The table below lists the band gaps of 7 crystals that contain carbon, calculated with evGW@r2SCAN in VASP. Structural relaxation was carried out separately, using r2SCAN+D3(BJ), before the properties were calculated. The calculations do not produce the mean atomic mass, which is determined by the formula of each crystal.

| crystal | structure | mean atomic mass (u) | band gap (eV) |
|---|---|---|---|
| H3C4O | P2_1/c | 8.4 | 5.753 |
| H3C4S | P2_1/c | 10.4 | 4.918 |
| H2C7O6 | P-1 | 12.1 | 5.197 |
| H3SeC4 | P2_1/c | 16.3 | 4.484 |
| H2C7S6 | P-1 | 18.6 | 3.146 |
| TeH3C4 | P2_1/c | 22.3 | 3.901 |
| AgCNO | P2_1/m | 37.5 | 5.888 |

Sorting by band gap does not bring the mean atomic mass into any recognisable order. Of the crystals listed, AgCNO has the largest band gap (5.888 eV) and H2C7S6 the smallest (3.146 eV). The 3 crystals that contain oxygen have a mean band gap of 5.613 eV, compared with 4.112 eV for the rest.